This table holds the mean nearest-neighbour distance, band gap and formation energy that I calculated for 7 crystals of space group P6_3/mmc. The calculations were done with PBE+D3(BJ) in CP2K 2026.2.

```
crystal  mean nearest-neighbour distance (Å)  band gap (eV)  formation energy (eV/atom)
BaSn3                                 3.2670           0.00                     −0.5001
ZnAgN                                 2.2448           0.00                      0.4782
SnC                                   2.0684           0.17                      1.4444
NaS                                   2.5067           1.26                     −0.9751
SrSnO3                                2.2645           2.03                     −1.8849
AlInO3                                1.9481           2.16                     −2.3055
AlN                                   1.8978           3.83                     −1.4520
```

Crystals with a larger mean nearest-neighbour distance mostly have a smaller band gap. This does not hold for NaS and ZnAgN. Although NaS has the larger mean nearest-neighbour distance (2.5067 Å against 2.2448 Å), its band gap of 1.26 eV is larger than that of ZnAgN, 0.00 eV. Comparing SrSnO3 with SnC gives another exception. SrSnO3 has the larger mean nearest-neighbour distance, 2.2645 Å compared with 2.0684 Å. Its band gap, however, is larger, with 2.03 eV for SrSnO3 and 0.17 eV for SnC. With mean nearest-neighbour distances of 2.2448 Å and 2.2645 Å, ZnAgN and SrSnO3 are nearly alike in this respect, but not in band gap, which is 0.00 eV and 2.03 eV. I find the largest mean nearest-neighbour distance for BaSn3 (3.2670 Å) and the smallest for AlN (1.8978 Å).